## Crystals of space group P-4m2 that contain nitrogen: lattice parameter a and maximum atomic spin moment

Listed below are 16 crystals of space group P-4m2 that contain nitrogen together with their lattice parameter a and maximum atomic spin moment, as calculated in VASP at the PBEsol level.

| crystal | a (Å) | max. spin moment of an atom (μB) |
|---|---|---|
| Mn3AgN | 3.911 | 2.895 |
| Mn3NiN | 3.750 | 2.486 |
| CrFeN2 | 3.024 | 0.844 |
| CsVCuN2 | 3.513 | 0.341 |
| RbCrCuN2 | 3.505 | 1.947 |
| HfMoN2F2 | 3.577 | 1.644 |
| Mn3PtN | 3.851 | 2.816 |
| MnTlCuN2 | 3.508 | 2.527 |
| AlRuN2 | 2.930 | 0.412 |
| NaCr3N | 3.963 | 2.634 |
| Mn3CuN | 3.780 | 2.488 |
| RbVCuN2 | 3.507 | 0.839 |
| NaVCuN2 | 3.458 | 0.751 |
| KVCuN2 | 3.491 | 0.812 |
| Cr3AgN | 3.874 | 2.251 |
| KMnCuN2 | 3.534 | 2.739 |

The maximum atomic spin moment and the lattice parameter a tend to rise together: a larger maximum atomic spin moment mostly goes with a larger lattice parameter a. One case running against this is CrFeN2, whose maximum atomic spin moment (0.844 μB) exceeds that of CsVCuN2 (0.341 μB) while its lattice parameter a (3.024 Å) is smaller than that of CsVCuN2 (3.513 Å). The tendency fails too for KMnCuN2 relative to Cr3AgN. The maximum atomic spin moment of KMnCuN2 is larger (2.739 μB and 2.251 μB respectively), but its lattice parameter a is smaller (3.534 Å and 3.874 Å respectively). Substituting one element by its heavier neighbour in the same group does not shift the maximum atomic spin moment consistently one way, as the series NaVCuN2 0.751 μB, KVCuN2 0.812 μB, RbVCuN2 0.839 μB, CsVCuN2 0.341 μB shows.